Electron affinity, ionisation energy and minimum direct gap of films with (010) faces that contain oxygen

The electron affinity, ionisation energy and minimum direct gap of 9 films with (010) faces that contain oxygen were calculated with GPAW at the HSE06@PBE level and are collected in the table. All structures were relaxed with PBEsol before these calculations.

| crystal | crystal structure | film | electron affinity (eV) | ionisation energy (eV) | minimum direct gap (eV) |
|---|---|---|---|---|---|
| SnSiO4(010) | Pc | 10.7 Å | 4.8 | 9.31 | 4.7 |
| Li2TaNbO6(010) | Amm2 | 6.6 Å | 3.1 | 9.03 | 6.0 |
| ZrHfO4(010) | Pc | 15.1 Å | 2.9 | 8.23 | 5.4 |
| LaNbO4(010) | C2/c | 17.1 Å | 2.5 | 8.07 | 5.5 |
| MgCdSnO4(010) | – | 10 Å, Mg at the surface | 5.0 | 7.75 | 2.7 |
| LiBeBO3(010) | P-1 | 11.9 Å | 1.2 | 7.47 | 6.5 |
| NaLiAl2O4(010) | C2/m | 5.7 Å | 1.7 | 6.87 | 5.2 |
| Li2PdO2(010) | Immm | 3.8 Å | 2.1 | 5.05 | 3.0 |
| HfO2(010) | P2_1/c | 7.8 Å | 1.6 | 4.93 | 3.4 |

In most cases a crystal with a higher ionisation energy also has a larger electron affinity. Compare Li2TaNbO6(010) and MgCdSnO4(010): 9.03 eV against 7.75 eV for the ionisation energy, but 3.1 eV against 5.0 eV for the electron affinity, so the electron affinity of Li2TaNbO6(010) is smaller despite its higher ionisation energy. The mean electron affinity is 2.0 eV for the 4 crystals that contain lithium and 3.4 eV for the others. The largest electron affinity belongs to MgCdSnO4(010) (5.0 eV), the smallest electron affinity to LiBeBO3(010) (1.2 eV).